**Surface energy, band gap, work function and density of states near the Fermi level of films that contain lithium**

The table covers 10 films that contain lithium. Its columns give the surface energy, band gap, work function and density of states near the Fermi level, computed with r2SCAN in GPAW.

| crystal | crystal structure | film | surface energy (J/m²) | band gap (eV) | work function (eV) | DOS within 0.2 eV of the Fermi level (states/eV per atom) |
|---|---|---|---|---|---|---|
| LiRh2As(110) | Heusler | 8.3 Å | 1.0 | 0.00 | 4.027 | 0.52 |
| LiPd2Ge(110) | Heusler | 10.6 Å | 0.9 | 0.00 | 4.166 | 0.42 |
| Li2InNi(110) | F-43m | 8.7 Å | 1.0 | 0.00 | 3.952 | 0.53 |
| LiZn3(0001) | P6_3/mmc | 6.4 Å | 0.9 | 0.00 | 4.272 | 0.36 |
| LiCoAs(001) | P4/nmm | 18.2 Å | 0.4 | 0.00 | 2.920 | 0.68 |
| LiGa2Ir(110) | Heusler | 4.3 Å | 1.0 | 0.00 | 3.760 | 0.35 |
| LiCdPtSn(110) | F-43m | 9.2 Å | 0.7 | 0.00 | 4.013 | 0.31 |
| LiAg(110) | CsCl type | 11.1 Å | 0.7 | 0.00 | 3.443 | 0.29 |
| Li3Ga2(0001) | R-3m | 18.4 Å | 2.0 | 0.00 | 4.320 | 0.35 |
| LiHg(110) | CsCl type | 9.2 Å | 0.6 | 0.00 | 3.544 | 0.36 |

The surface energy ranges from 0.4 J/m² for LiCoAs(001) to 2.0 J/m² for Li3Ga2(0001). Here surface energy and work function mostly rise together. A higher surface energy usually comes with a larger work function. Compare Li2InNi(110) and LiPd2Ge(110). Li2InNi(110) has the higher surface energy, 1.0 J/m² against 0.9 J/m². But its work function, 3.952 eV, is smaller than the 4.166 eV of LiPd2Ge(110).